This table collects PBE+U results for the lattice parameter c and volume per atom of 16 crystals of space group Cccm that contain oxygen. I performed the calculations with VASP. Note on the mass column: these values follow from the formulas and were not computed.

```json
[
  {"crystal": "KLiFeO2", "c (Å)": 6.87, "mean atomic mass (u)": 26.78, "volume per atom (Å³)": 13.83},
  {"crystal": "CsVW2O9", "c (Å)": 7.67, "mean atomic mass (u)": 53.50, "volume per atom (Å³)": 14.09},
  {"crystal": "RbLiCoO2", "c (Å)": 6.64, "mean atomic mass (u)": 36.67, "volume per atom (Å³)": 14.21},
  {"crystal": "RbLiNiO2", "c (Å)": 6.54, "mean atomic mass (u)": 36.62, "volume per atom (Å³)": 14.21},
  {"crystal": "CaFeCO4", "c (Å)": 6.58, "mean atomic mass (u)": 24.56, "volume per atom (Å³)": 15.19},
  {"crystal": "KNaNiO2", "c (Å)": 6.67, "mean atomic mass (u)": 30.56, "volume per atom (Å³)": 15.33},
  {"crystal": "NaMnAgO2", "c (Å)": 7.21, "mean atomic mass (u)": 43.56, "volume per atom (Å³)": 15.35},
  {"crystal": "KNiAgO2", "c (Å)": 6.87, "mean atomic mass (u)": 47.53, "volume per atom (Å³)": 15.99},
  {"crystal": "KNaMnO2", "c (Å)": 7.03, "mean atomic mass (u)": 29.80, "volume per atom (Å³)": 16.35},
  {"crystal": "RbCoAgO2", "c (Å)": 6.63, "mean atomic mass (u)": 56.85, "volume per atom (Å³)": 16.76},
  {"crystal": "KFeAgO2", "c (Å)": 6.13, "mean atomic mass (u)": 46.96, "volume per atom (Å³)": 17.07},
  {"crystal": "BaFeBO4", "c (Å)": 6.21, "mean atomic mass (u)": 38.28, "volume per atom (Å³)": 17.10},
  {"crystal": "CsNiAgO2", "c (Å)": 6.62, "mean atomic mass (u)": 66.29, "volume per atom (Å³)": 17.68},
  {"crystal": "RbFeAgO2", "c (Å)": 6.20, "mean atomic mass (u)": 56.24, "volume per atom (Å³)": 17.92},
  {"crystal": "CsNaMnO2", "c (Å)": 7.00, "mean atomic mass (u)": 48.57, "volume per atom (Å³)": 18.24},
  {"crystal": "RbTlNiO2", "c (Å)": 6.80, "mean atomic mass (u)": 76.11, "volume per atom (Å³)": 19.41}
]
```

In terms of volume per atom, RbTlNiO2 (19.41 Å³) and KLiFeO2 (13.83 Å³) mark the two ends of the set. In general, the volume per atom is larger where the mean atomic mass is higher, although the trend is not strict. An exception: CsVW2O9 has a higher mean atomic mass than KNaMnO2 (53.50 u against 29.80 u), yet its volume per atom of 14.09 Å³ is smaller than the 16.35 Å³ of KNaMnO2. The mean volume per atom is 14.08 Å³ for the 3 crystals that contain lithium and 16.65 Å³ for those that do not.